**Change in volume per atom and distance to the site's neighbours for a set of point defects in crystals that contain chromium**

Each row holds one of 12 point defects in crystals that contain chromium, together with its change in volume per atom and distance to the site's neighbours. The values come from SevenNet-l3i5 calculations run in SevenNet 0.13.0.

```
crystal     crystal structure                      defect  change in volume (%)  mean distance to neighbours (Å)
LaCrSb3                  Pbcm                     12.5% V                −0.003                           2.8030
Cr5Te8                  P-3m1                       10% V                −0.526                           2.7990
CrAlMo                   I4mm                      20% Si                −1.627                           2.7763
Cr3P                      I-4                    8.33% Co                −0.590                           2.6532
LaCrGe3              P6_3/mmc                     16.7% W                 0.772                           2.6272
NaCrSe2                  R-3m                    14.3% Pt                 0.753                           2.5639
CrCuS2                    R3m  Pd-doped, cell of 28 atoms                 0.555                           2.4262
CrF3                     R-3c   S-doped, cell of 32 atoms                 2.981                           2.2010
Li2Cr3TeO8               R-3m  Mn-doped, cell of 28 atoms                 0.875                           2.1799
TiCr3Al2C2               P3m1                    16.7% Nb                 4.224                           2.1769
TiCrN2                 P4/mmm                      25% Mo                 1.794                           2.1471
CrMoB4                   R-3m                     12.5% P                 7.683                           1.9348
```

A larger distance to the site's neighbours usually comes with a smaller change in volume per atom in this table, with some exceptions. One exception is LaCrSb3 with 12.5% V: its distance to the site's neighbours is larger than that of CrAlMo with 20% Si (2.8030 Å against 2.7763 Å), yet its change in volume per atom is larger, at −0.003 % against −1.627 %. Of all entries, LaCrSb3 with 12.5% V has the largest distance to the site's neighbours (2.8030 Å) and CrMoB4 with 12.5% P the smallest (1.9348 Å).